Crystals of space group P3m1 and their mean nearest-neighbour distance and maximum atomic spin moment

This table collects calculated mean nearest-neighbour distance and maximum atomic spin moment for 7 crystals of space group P3m1, obtained with WC as implemented in SIESTA 5.4.2.

| crystal | mean nearest-neighbour distance (Å) | max. spin moment of an atom (μB) |
|---|---|---|
| Mn2Zn2Te3Se | 2.79 | 4.45 |
| CoCu5Ag2 | 2.53 | 1.67 |
| Mg2Mn2Te3Se | 2.85 | 4.54 |
| MnHgSeS | 2.46 | 4.48 |
| Mn2Cd2Te3Se | 2.86 | 4.50 |
| In2Co2NiAu | 2.63 | 0.98 |
| TiVCN | 2.10 | 0.37 |

In general, a larger maximum atomic spin moment goes with a larger mean nearest-neighbour distance in this table, though not in every case. One case against the tendency: MnHgSeS, with a larger maximum atomic spin moment than In2Co2NiAu (4.48 μB against 0.98 μB), has a mean nearest-neighbour distance of 2.46 Å, which is smaller than the 2.63 Å of In2Co2NiAu.